Each of the 11 crystals that contain lanthanum below appears with its density, Young's modulus, longitudinal speed of sound and elastic constant C12, computed with r2SCAN in the unnamed plane-wave code.

```
crystal      structure  density (g/cm³)  Young's modulus (GPa)  longitudinal speed of sound (km/s)  C12 (GPa)
La3Te2S         I4/mmm              6.2                   75.9                               4.016         62
LaSi2Ge2         P-3m1              5.2                   78.0                               4.631         72
LaZnSbO         P4/nmm              6.6                   44.1                               3.629         33
LaZn         CsCl type              6.4                   68.9                               3.648         37
BaLaTi2O6        Fm-3m              6.2                  270.9                               7.319        117
LaPt2      cubic Laves             14.7                  170.1                               4.062        123
ThLaAg4         P6/mmm              9.4                   63.6                               3.278         73
LaAl2      cubic Laves              4.8                  119.8                               5.345         32
BaLaZr2O6        Fm-3m              6.3                  153.0                               6.225         92
LaGa3       Cu3Au type              6.6                   87.7                               4.090         39
LaRu3B2         P6/mmm              9.5                  265.5                               6.151        172
```

Of all entries, BaLaTi2O6 has the highest longitudinal speed of sound (7.319 km/s) and ThLaAg4 the lowest (3.278 km/s). Where the Young's modulus is higher, the longitudinal speed of sound is in most cases higher too. Compared with LaSi2Ge2, LaPt2 has the higher Young's modulus (170.1 GPa against 78.0 GPa), but its longitudinal speed of sound, 4.062 km/s, is lower than the 4.631 km/s of LaSi2Ge2.